Computed formation energy and maximum atomic spin moment for crystals of space group P2

The table lists formation energy and maximum atomic spin moment for 11 crystals of space group P2. All values were calculated with PBE in VASP 6.6.1.

| crystal | formation energy (eV/atom) | max. spin moment of an atom (μB) |
|---|---|---|
| HfTi2VS8 | -1.062 | 1.0 |
| TaVSi4 | -0.459 | 0.0 |
| NiPt | -0.064 | 0.8 |
| HfV2WO8 | -2.504 | 1.8 |
| VMoSi4 | -0.476 | 0.0 |
| HfV2MoO8 | -2.467 | 1.5 |
| TiCrSi4 | -0.416 | 0.0 |
| CrCo2WO8 | -1.566 | 1.8 |
| HfTi2VO8 | -2.976 | 0.9 |
| HfTi2VSe8 | -0.849 | 1.2 |
| TaVTe4Se4 | -0.333 | 0.5 |

Crystals with a larger maximum atomic spin moment mostly have a lower formation energy. NiPt and TaVSi4 go against this. The maximum atomic spin moment of NiPt is larger, 0.8 μB against 0.0 μB. Yet its formation energy is higher, -0.064 eV/atom against -0.459 eV/atom. CrCo2WO8 and HfTi2VO8 break the tendency too. CrCo2WO8 has the larger maximum atomic spin moment, 1.8 μB against 0.9 μB. Yet its formation energy is higher: -1.566 eV/atom against -2.976 eV/atom.